# Point defects in crystals that contain gallium: maximum shift of a host atom and outward shift of the neighbours

Below are 12 point defects in crystals that contain gallium with their maximum shift of a host atom and outward shift of the neighbours. All values were calculated with PBEsol using VASP.

```
crystal     crystal structure                                                      defect  max. shift of a host atom (Å)  mean outward shift of neighbours (Å)
AlGaIn2N4                P3m1           Al-on-Ga antisite (site 1 of 2), cell of 48 atoms                           0.05                                 −0.05
GaCuS2                 P4/mmm  Cu-on-S antisite (next to 2 Cu and 4 Ga), cell of 32 atoms                           0.07                                 −0.03
GaIn3N4                  P3m1                   N vacancy (site 4 of 4), cell of 31 atoms                           0.08                                 −0.07
YScGaInN4                P2/m                         In-on-Sc antisite, cell of 32 atoms                           0.13                                  0.05
Al2GaSbP2                P3m1                                Ga vacancy, cell of 23 atoms                           0.18                                 −0.16
GaInSb2                 P-4m2                         Ga-on-Sb antisite, cell of 32 atoms                           0.22                                 −0.19
GaInN2                  I-42d                                Ga vacancy, cell of 31 atoms                           0.23                                  0.23
Al2GaP3                  P3m1                  P vacancy (next to 4 Al), cell of 23 atoms                           0.39                                 −0.18
Ga5As2P3                  R3m                  As vacancy (site 2 of 2), cell of 29 atoms                           0.44                                 −0.30
AlGaIn3As5                R3m        As vacancy (next to 1 Al and 3 In), cell of 29 atoms                           0.46                                 −0.35
GaInSbAs                   Pm                  In vacancy (site 3 of 3), cell of 23 atoms                           0.58                                 −0.35
GaIn2Sb3                 P3m1                 Sb vacancy (next to 4 In), cell of 23 atoms                           0.98                                 −0.33
```

Maximum shift of a host atom and outward shift of the neighbours tend to move in opposite directions in this table. Compare the Ga vacancy in GaInN2 with the N vacancy in GaIn3N4: maximum shift of a host atom 0.23 Å against 0.08 Å, outward shift of the neighbours 0.23 Å against −0.07 Å. The maximum shift of a host atom of the Ga vacancy in GaInN2 is larger, yet its outward shift of the neighbours is larger. Likewise, the In-on-Sc antisite in YScGaInN4 and the Al-on-Ga antisite in AlGaIn2N4 do not follow the trend. Of the two, the In-on-Sc antisite in YScGaInN4 has the larger maximum shift of a host atom (0.13 Å against 0.05 Å), while its outward shift of the neighbours, 0.05 Å, is larger than the −0.05 Å of the Al-on-Ga antisite in AlGaIn2N4. Averaged over the 4 crystals that contain nitrogen, the outward shift of the neighbours is 0.04 Å. For the remaining crystals it is −0.24 Å.